## Calculated maximum gap near the Fermi level and maximum atomic spin moment of point defects in crystals that contain silicon

The following table gives calculated values for 9 point defects in crystals that contain silicon: the maximum gap near the Fermi level and maximum atomic spin moment, obtained with PBE+D3 in SIESTA. All crystal structures had first been relaxed with PBEsol, and the calculations start from these.

```
crystal,crystal structure,defect,max. gap near the Fermi level (eV),max. spin moment of an atom (μB)
La2Si3N4O3,P-42_1m,8.33% B,2.5,0.177
SiSn3O8,Cmmm,"Sn vacancy (site 1 of 2), cell of 23 atoms",1.0,0.725
Si4SnC5,Cm,"Si vacancy (site 4 of 4), cell of 29 atoms",0.5,0.628
SiC3,R3m,"C vacancy (next to 4 C), −0.75% biaxial strain in the (0001) plane, cell of 27 atoms",0.6,0.497
MgZnSiO4,I2_12_12_1,"Zn vacancy, cell of 27 atoms",3.7,0.315
SiGe5N8,I-4,"Ge vacancy (site 1 of 2), cell of 27 atoms",1.3,0.705
SiGe2SnO8,Immm,"Ge vacancy, cell of 35 atoms",1.6,0.565
Si3Ge3N8,Pm,6.25% C,1.5,0.553
SiGeO4,C222_1,"Ga-doped, cell of 24 atoms",4.2,0.177
```

On the whole, the maximum gap near the Fermi level and the maximum atomic spin moment move in opposite directions: where the maximum gap near the Fermi level is larger, the maximum atomic spin moment is mostly smaller. The trend does not hold for the Sn vacancy in SiSn3O8 and the Si vacancy in Si4SnC5. Although the Sn vacancy in SiSn3O8 has the larger maximum gap near the Fermi level, 1.0 eV compared with 0.5 eV, its maximum atomic spin moment of 0.725 μB is larger than that of the Si vacancy in Si4SnC5, 0.628 μB.